This table collects the mean nearest-neighbour distance, elastic constant C13, elastic constant C33 and Poisson's ratio of 11 crystals of space group P-62m. Each value was calculated in UPET 0.3.1 with PET-OMat-S.

```
crystal      mean nearest-neighbour distance (Å)  C13 (GPa)  C33 (GPa)  Poisson's ratio
NbWSi                                     2.5804      160.4        301           0.2870
GaPt2                                     2.6559      160.3        236           0.4164
Nb3Co3SiGe2                               2.4670      155.7        261           0.3012
VCoSi                                     2.3605      154.6        261           0.2816
TiCrB                                     2.2862      134.9        304           0.2531
TiTaSi                                    2.5820      130.0        237           0.2660
CuRhAs                                    2.4912      122.6        147           0.4511
GaPd2                                     2.6173      119.5        152           0.3681
MnPdSi                                    2.4230      115.5        192           0.3442
Fe6SiGe2                                  2.3774      108.9        165           0.3415
Zr6GaTe2                                  2.8712       77.3        151           0.3110
```

Among these crystals, NbWSi has the highest elastic constant C13, at 160.4 GPa, and Zr6GaTe2 the lowest, at 77.3 GPa. For most pairs of crystals, the one with the higher elastic constant C33 also has the higher elastic constant C13. The comparison of TiCrB with GaPt2 departs from the trend: the elastic constant C33 is 304 GPa for TiCrB and 236 GPa for GaPt2, but the elastic constant C13 is 134.9 GPa and 160.3 GPa, so TiCrB has the lower value. Likewise, Fe6SiGe2 has a higher elastic constant C33 than CuRhAs (165 GPa versus 147 GPa), while its elastic constant C13 is lower, at 108.9 GPa against 122.6 GPa. With an elastic constant C33 of 152 GPa for GaPd2 and 151 GPa for Zr6GaTe2, the two crystals are almost equal in this respect. Their elastic constant C13, however, is 119.5 GPa and 77.3 GPa.